### Computed median optical transition energy and reflectance at 589 nm for crystals of three elements

The table lists median optical transition energy and reflectance at 589 nm for 6 crystals of three elements, all calculated with r2SCAN (shifted to the PBE0 gap) in VASP.

<table>
<tr><th>crystal</th><th>structure</th><th>median optical transition energy (eV)</th><th>reflectance at 589 nm (%)</th></tr>
<tr><td>AlCuS2</td><td>R3m</td><td>7.819</td><td>18</td></tr>
<tr><td>GaCuSe2</td><td>I-42d</td><td>6.305</td><td>26</td></tr>
<tr><td>Al2AsN</td><td>Cm</td><td>6.606</td><td>21</td></tr>
<tr><td>Al6AsN5</td><td>P31m</td><td>8.978</td><td>15</td></tr>
<tr><td>W3MoO12</td><td>I4mm</td><td>6.636</td><td>18</td></tr>
<tr><td>Al6As5N</td><td>P31m</td><td>5.947</td><td>24</td></tr>
</table>

At the top of the range, GaCuSe2 reaches a reflectance at 589 nm of 26 %. At the bottom stands Al6AsN5 with 15 %. As a rule, a higher reflectance at 589 nm goes with a lower median optical transition energy in this table. GaCuSe2 runs against this: its reflectance at 589 nm is higher than that of Al6As5N (26 % against 24 %), yet its median optical transition energy, 6.305 eV, is higher than the 5.947 eV of Al6As5N.